For 10 films that contain tin we calculated the surface energy, work function, mean nearest-neighbour distance and density of states near the Fermi level with LDA, using VASP. The results are collected in the table below.

| crystal | crystal structure | film | surface energy (J/m²) | work function (eV) | mean nearest-neighbour distance (Å) | DOS within 0.2 eV of the Fermi level (states/eV per atom) |
|---|---|---|---|---|---|---|
| Ag3Sn(100) | Pmmn | 4.7 Å | 0.899 | 4.785 | 2.873 | 0.495 |
| CuPtSn2(10-10) | P-3m1 | 10.6 Å | 1.134 | 4.600 | 2.612 | 0.473 |
| Ti3Sn(0001) | P6_3/mmc | 9.4 Å | 1.800 | 4.595 | 2.743 | 1.466 |
| AgAuSn2(10-10) | P-3m1 | 3.7 Å | 0.705 | 4.572 | 2.686 | 0.491 |
| Ni3Sn4(001) | C2/m | 14.9 Å | 1.169 | 4.563 | 2.523 | 0.539 |
| PtSn4(001) | Ccce | 12.7 Å | 0.871 | 4.503 | 2.679 | 0.463 |
| Si2Sn(110) | I4_1/amd | 5.2 Å | 1.142 | 4.472 | 2.436 | 0.569 |
| PtSn2(111) | fluorite | 15.1 Å | 0.710 | 4.318 | 2.747 | 0.451 |
| Mg3Sn(0001) | P6_3/mmc | 12.8 Å | 0.589 | 3.762 | 3.060 | 0.405 |
| Sc2Ni2Sn(100) | P4/mbm | 3.5 Å | 1.733 | 3.473 | 2.443 | 0.629 |

In most rows, a higher density of states near the Fermi level is paired with a higher surface energy. Treat this as a tendency, not a rule. When AgAuSn2(10-10) and PtSn4(001) are compared, the tendency is reversed: AgAuSn2(10-10) has the higher density of states near the Fermi level, 0.491 states/eV per atom against 0.463 states/eV per atom, yet its surface energy is lower, 0.705 J/m² against 0.871 J/m². The surface energy spans a range from 0.589 J/m² for Mg3Sn(0001) up to 1.800 J/m² for Ti3Sn(0001).